We report the density and volume per atom of 12 crystals that contain sulfur, calculated at the MACE-MPA-0 level with MACE 0.3.16. Values of the mean atomic mass are derived from the formula rather than from the calculations.

```
crystal,structure,density (g/cm³),mean atomic mass (u),volume per atom (Å³)
SiS2,C2,1.90,30.7,26.8
Na2SO4,Cmcm,2.56,20.3,13.2
SrZnS2,R-3m,4.15,54.3,21.7
Zn3CdS4,R3m,4.20,54.6,21.6
Sc2ZrAs2S2,Pmmm,4.38,56.4,21.4
MgCd3Se2S2,P-42m,4.42,72.9,27.4
ZnAg2SnS4,I-4,4.64,66.0,23.6
Zn5Te2SeS2,I-4m2,4.90,72.5,24.6
Ge2Bi2S5,Cm,5.13,80.4,26.0
La8Se3S3N4,Pm,5.39,83.4,25.7
PtGe3Se2S2,Imm2,6.42,79.4,20.5
LuTlS2,R-3m,7.22,110.9,25.5
```

On the whole, the data show a positive tendency, with a higher density mostly found alongside a higher mean atomic mass. One exception is SiS2 relative to Na2SO4. The mean atomic mass is 30.7 u for SiS2 and 20.3 u for Na2SO4, but the density of SiS2, 1.90 g/cm³, is lower than the 2.56 g/cm³ of Na2SO4.

That SiS2 is less dense than Na2SO4 while having heavier atoms follows from the space they occupy: the volume per atom is 26.8 Å³ for SiS2 and 13.2 Å³ for Na2SO4. Across the table, the density spans from 1.90 g/cm³ in SiS2 up to 7.22 g/cm³ in LuTlS2.